For 10 point defects in crystals that contain antimony, the change in volume per atom and maximum gap near the Fermi level were computed with PBE. The program used was GPAW. The table summarises the results.

```json
[
  {"crystal": "Li3Sb", "crystal structure": "Fm-3m", "defect": "16.7% Pb", "change in volume (%)": 15.79, "max. gap near the Fermi level (eV)": 0.3},
  {"crystal": "Tl3SbTe3", "crystal structure": "R3m", "defect": "16.7% Zn", "change in volume (%)": 4.15, "max. gap near the Fermi level (eV)": 0.4},
  {"crystal": "BaCdSbF", "crystal structure": "P4/nmm", "defect": "12.5% Te", "change in volume (%)": 0.57, "max. gap near the Fermi level (eV)": 0.3},
  {"crystal": "Al2SbP", "crystal structure": "P-4m2", "defect": "Sn-doped, cell of 32 atoms", "change in volume (%)": 0.07, "max. gap near the Fermi level (eV)": 0.3},
  {"crystal": "K3Au3Sb2", "crystal structure": "R-3m", "defect": "Ge-doped, cell of 32 atoms", "change in volume (%)": -0.27, "max. gap near the Fermi level (eV)": 0.5},
  {"crystal": "AlGaSbAs", "crystal structure": "P3m1", "defect": "11.1% Si", "change in volume (%)": -0.38, "max. gap near the Fermi level (eV)": 0.3},
  {"crystal": "NbFeSb", "crystal structure": "half-Heusler", "defect": "W-doped, cell of 24 atoms", "change in volume (%)": -0.39, "max. gap near the Fermi level (eV)": 0.4},
  {"crystal": "K3SbSe4", "crystal structure": "R3c", "defect": "Si-doped, cell of 32 atoms", "change in volume (%)": -0.92, "max. gap near the Fermi level (eV)": 1.2},
  {"crystal": "Al4SbAs3", "crystal structure": "Amm2", "defect": "16.7% Ge", "change in volume (%)": -0.97, "max. gap near the Fermi level (eV)": 0.6},
  {"crystal": "Cs3Sb2Br9", "crystal structure": "P-3m1", "defect": "25% Mg", "change in volume (%)": -2.82, "max. gap near the Fermi level (eV)": 2.2}
]
```

Of the crystals in the table, Li3Sb with 16.7% Pb has the largest change in volume per atom, 15.79 %, and Cs3Sb2Br9 with 25% Mg has the smallest, −2.82 %. When we compare maximum gap near the Fermi level and change in volume per atom, we find that they tend to move in opposite directions: a larger maximum gap near the Fermi level mostly goes with a smaller change in volume per atom. The tendency does not hold for every pair. Compare Tl3SbTe3 with 16.7% Zn and AlGaSbAs with 11.1% Si: Tl3SbTe3 with 16.7% Zn has the larger maximum gap near the Fermi level (0.4 eV against 0.3 eV), while its change in volume per atom is larger (4.15 % against −0.38 %).